## Comparing bulk modulus, estimated Vickers hardness and mean nearest-neighbour distance across crystals of space group Imm2 that contain carbon

This table covers 7 crystals of space group Imm2 that contain carbon. For each one it gives the bulk modulus, estimated Vickers hardness and mean nearest-neighbour distance. We calculated these with PET-OMat-S, using UPET.

\begin{tabular}{lrrr}
\hline
crystal & bulk modulus (GPa) & estimated Vickers hardness (GPa) & mean nearest-neighbour distance (Å) \\
\hline
SiC3 & 253.9 & 32.88 & 1.632 \\
Si5GeC4 & 163.5 & 19.08 & 1.953 \\
Si9C & 97.0 & 10.04 & 2.186 \\
GeSn5C4 & 92.6 & 9.24 & 2.258 \\
SiGe8C & 69.8 & 7.39 & 2.355 \\
GeSn3C2 & 81.4 & 7.06 & 2.292 \\
Ge2Sn5C3 & 75.3 & 6.46 & 2.306 \\
\hline
\end{tabular}

The order by mean nearest-neighbour distance is exactly the reverse of the order by bulk modulus. The mean bulk modulus is 146.1 GPa for the 4 crystals that contain silicon. It is 83.1 GPa for the other crystals. The highest bulk modulus belongs to SiC3, with 253.9 GPa. The lowest bulk modulus belongs to SiGe8C, with 69.8 GPa.